For 7 crystals that contain phosphorus, the effective electron mass and band gap were calculated with LDA using Quantum ESPRESSO 7.5 and are given below. Prior relaxation of the structures used PBEsol. The column of mean atomic mass is derived from the formula alone.

```
crystal    structure  electron mass (mₑ)  mean atomic mass (u)  band gap (eV)
Mg3AsP          Pmm2               0.152                  35.8            1.1
GaB3P4         P-43m               0.225                  28.3            0.3
Al4As3P        P-43m               0.299                  45.5            1.2
Al4AsP3        P-4m2               0.307                  34.5            1.3
BP       zinc blende               0.310                  20.9            1.2
KPH2SO3           Cm               0.441                  19.0            4.4
SiP2O7        P6_3/m               0.536                  20.2            6.0
```

- The effective electron mass spans from 0.152 mₑ for Mg3AsP to 0.536 mₑ for SiP2O7.
- Crystals with a larger effective electron mass tend to have a larger band gap as well.
- The trend does not hold for GaB3P4 and Mg3AsP. Although the effective electron mass of GaB3P4 is larger (0.225 mₑ versus 0.152 mₑ), its band gap, 0.3 eV, is smaller than that of Mg3AsP, 1.1 eV.
- Averaged over the 3 crystals that contain arsenic, the effective electron mass is 0.253 mₑ. The remaining crystals average 0.378 mₑ.